The density of states near the Fermi level, surface energy and mean nearest-neighbour distance given here for 13 films with (010) faces are calculated values, obtained with PBEsol in Quantum ESPRESSO.

| crystal | crystal structure | film | DOS within 0.2 eV of the Fermi level (states/eV per atom) | surface energy (J/m²) | mean nearest-neighbour distance (Å) |
|---|---|---|---|---|---|
| FeNiB(010) | Ima2 | 10.0 Å | 0.759 | 3.213 | 2.0399 |
| HfTi3N2(010) | Amm2 | 6.9 Å | 0.840 | 2.424 | 2.0514 |
| Ta5NbC3N3(010) | Amm2 | 13.6 Å | 0.345 | 3.604 | 2.0637 |
| HfTiC(010) | Cmmm | 7.6 Å | 0.895 | 2.715 | 2.1525 |
| HfTaNbC3(010) | Imm2 | 6.7 Å | 0.223 | 1.769 | 2.1766 |
| ZrTiC2(010) | Pmmn | 6.8 Å | 0.190 | 1.763 | 2.1796 |
| Zr2HfN3(010) | Immm | 9.1 Å | 0.416 | 1.709 | 2.1937 |
| Zr4CN(010) | Cmmm | 7.7 Å | 0.849 | 2.111 | 2.2331 |
| VCo2NiSi2(010) | P2_1/m | 5.3 Å | 1.002 | 2.733 | 2.2830 |
| TiCoSi4(010) | Amm2 | 3.5 Å | 0.801 | 1.642 | 2.3423 |
| Ti2SiGe(010) | P-6m2 | 7.0 Å | 1.063 | 1.713 | 2.4398 |
| TiTaSi4(010) | Amm2 | 3.5 Å | 0.984 | 2.253 | 2.4696 |
| AuPdSn8(010) | C222 | 17.4 Å | 0.451 | 0.460 | 2.7722 |

Among the crystals listed, Ta5NbC3N3(010) has the highest surface energy, at 3.604 J/m², and AuPdSn8(010) the lowest, at 0.460 J/m². Crystals with a higher surface energy tend to have a smaller mean nearest-neighbour distance. An exception is formed by TiTaSi4(010) and Zr2HfN3(010): TiTaSi4(010) has the higher surface energy (2.253 J/m² against 1.709 J/m²), yet its mean nearest-neighbour distance is larger (2.4696 Å against 2.1937 Å). Likewise, VCo2NiSi2(010) is found to have a higher surface energy than HfTaNbC3(010), 2.733 J/m² as opposed to 1.769 J/m², while its mean nearest-neighbour distance is nevertheless larger, with 2.2830 Å for VCo2NiSi2(010) and 2.1766 Å for HfTaNbC3(010).